### Results for crystals of space group P3m1: formation energy and density of states near the Fermi level

Values of formation energy and density of states near the Fermi level for 11 crystals of space group P3m1 are given below. They were calculated with VASP at the PBEsol level.

```json
[
  {"crystal": "BaGa4Sn", "formation energy (eV/atom)": -0.310, "DOS within 0.2 eV of the Fermi level (states/eV per atom)": 0.408},
  {"crystal": "Ga2InBi2P", "formation energy (eV/atom)": 0.050, "DOS within 0.2 eV of the Fermi level (states/eV per atom)": 0.181},
  {"crystal": "Ti3AlN4", "formation energy (eV/atom)": -1.433, "DOS within 0.2 eV of the Fermi level (states/eV per atom)": 0.610},
  {"crystal": "CaZn2BiAs", "formation energy (eV/atom)": -0.418, "DOS within 0.2 eV of the Fermi level (states/eV per atom)": 0.076},
  {"crystal": "Ga3BAs4", "formation energy (eV/atom)": -0.080, "DOS within 0.2 eV of the Fermi level (states/eV per atom)": 0.026},
  {"crystal": "TiNbWC3", "formation energy (eV/atom)": -0.520, "DOS within 0.2 eV of the Fermi level (states/eV per atom)": 0.367},
  {"crystal": "HfSnSO", "formation energy (eV/atom)": -1.532, "DOS within 0.2 eV of the Fermi level (states/eV per atom)": 0.693},
  {"crystal": "Ga2InBi3", "formation energy (eV/atom)": 0.067, "DOS within 0.2 eV of the Fermi level (states/eV per atom)": 0.122},
  {"crystal": "In4Ag3Au", "formation energy (eV/atom)": 0.007, "DOS within 0.2 eV of the Fermi level (states/eV per atom)": 0.317},
  {"crystal": "Zr2MoCN2", "formation energy (eV/atom)": -1.212, "DOS within 0.2 eV of the Fermi level (states/eV per atom)": 0.401},
  {"crystal": "NiIr2Mo2Si4", "formation energy (eV/atom)": -0.234, "DOS within 0.2 eV of the Fermi level (states/eV per atom)": 0.473}
]
```

Crystals with a higher formation energy mostly have a lower density of states near the Fermi level. In4Ag3Au and CaZn2BiAs go against this tendency. In4Ag3Au has the higher formation energy of the two (0.007 eV/atom against −0.418 eV/atom). Yet its density of states near the Fermi level is higher: 0.317 states/eV per atom against 0.076 states/eV per atom. NiIr2Mo2Si4 and TiNbWC3 also break the trend. The formation energy is higher for NiIr2Mo2Si4: −0.234 eV/atom against −0.520 eV/atom. The density of states near the Fermi level of NiIr2Mo2Si4 is nevertheless higher than that of TiNbWC3, at 0.473 states/eV per atom against 0.367 states/eV per atom. Averaged over the 3 crystals that contain bismuth, the density of states near the Fermi level is 0.126 states/eV per atom. Over the remaining crystals it is 0.412 states/eV per atom. The density of states near the Fermi level ranges from 0.026 states/eV per atom for Ga3BAs4 to 0.693 states/eV per atom for HfSnSO.